## Effective hole mass and band gap of crystals that contain strontium

The table lists the effective hole mass and band gap of 7 crystals that contain strontium, all calculated with revTPSS in VASP 6.6.1. The calculations use crystal structures that had already been relaxed with another method, r2SCAN.

```
crystal	hole mass (mₑ)	band gap (eV)
Ba3SrNb2O9 (P6_3/mmc)	2.48	3.6
SrGaBO4 (Pnma)	1.90	3.8
Sr3HfTiO7 (I4mm)	1.38	2.0
Sr3ZrHfO7 (I4mm)	1.35	3.4
Sr3HfSnO7 (I4mm)	1.32	3.2
Sr2HfPbO6 (Fm-3m)	1.22	2.8
SrMgSe2 (P4/mmm)	0.35	1.2
```

At 3.8 eV, the band gap of SrGaBO4 is the largest in the table. At the other end stands SrMgSe2, whose band gap of 1.2 eV is the smallest. The band gap and the effective hole mass largely go together: a larger band gap usually comes with a larger effective hole mass. One exception is Sr3HfSnO7, which has a larger band gap than Sr3HfTiO7 (3.2 eV against 2.0 eV) but a smaller effective hole mass (1.32 mₑ against 1.38 mₑ). Calculations of this kind do not tell us whether all of these crystals can actually be made, and some of them exist only on paper.